# Table of films with (11-20) faces: mean nearest-neighbour distance and surface energy

The table lists the mean nearest-neighbour distance and surface energy of 10 films with (11-20) faces. All values were calculated with PET-MAD-S 1.6 in UPET.

| crystal | crystal structure | film | mean nearest-neighbour distance (Å) | surface energy (J/m²) |
|---|---|---|---|---|
| WSi2(11-20) | P6_222 | 5.3 Å | 2.5156 | 2.282 |
| Ga2InSb3(11-20) | P3m1 | 8.8 Å | 2.6733 | 0.495 |
| WN(11-20) | WC type | 8.5 Å | 2.1195 | 1.881 |
| Al2SbAs(11-20) | P3m1 | 8.4 Å | 2.4842 | 0.587 |
| AlCu(11-20) | R-3m | 7.0 Å | 2.5225 | 1.393 |
| Sc3InN4(11-20) | R-3m | 6.4 Å | 2.0844 | 2.470 |
| RhRu(11-20) | WC type | 4.0 Å | 2.4556 | 2.906 |
| MgTe(11-20) | NiAs type | 6.3 Å | 2.7906 | 0.510 |
| Al2AsP(11-20) | P3m1 | 11.9 Å | 2.3682 | 0.814 |
| Sb(11-20) | R-3m | 13.1 Å | 2.8681 | 0.498 |

On the whole, the surface energy is lower in crystals whose mean nearest-neighbour distance is larger. The trend is not without exceptions. WSi2(11-20) is an exception. Its mean nearest-neighbour distance is larger than that of Al2AsP(11-20) (2.5156 Å against 2.3682 Å). Yet its surface energy, 2.282 J/m², is higher than that of Al2AsP(11-20), 0.814 J/m². AlCu(11-20) and Al2SbAs(11-20) form a further exception. Mean nearest-neighbour distance: 2.5225 Å for AlCu(11-20), 2.4842 Å for Al2SbAs(11-20). So the larger mean nearest-neighbour distance belongs to AlCu(11-20). Surface energy: 1.393 J/m² for AlCu(11-20), 0.587 J/m² for Al2SbAs(11-20). Against the tendency, the surface energy of AlCu(11-20) is higher. Compare Al2SbAs(11-20) and RhRu(11-20). Their mean nearest-neighbour distance is close (2.4842 Å, 2.4556 Å). Their surface energy clearly differs (0.587 J/m², 2.906 J/m²). Averaged over the 3 crystals that contain antimony, the surface energy is 0.527 J/m². Averaged over the others, it is 1.751 J/m².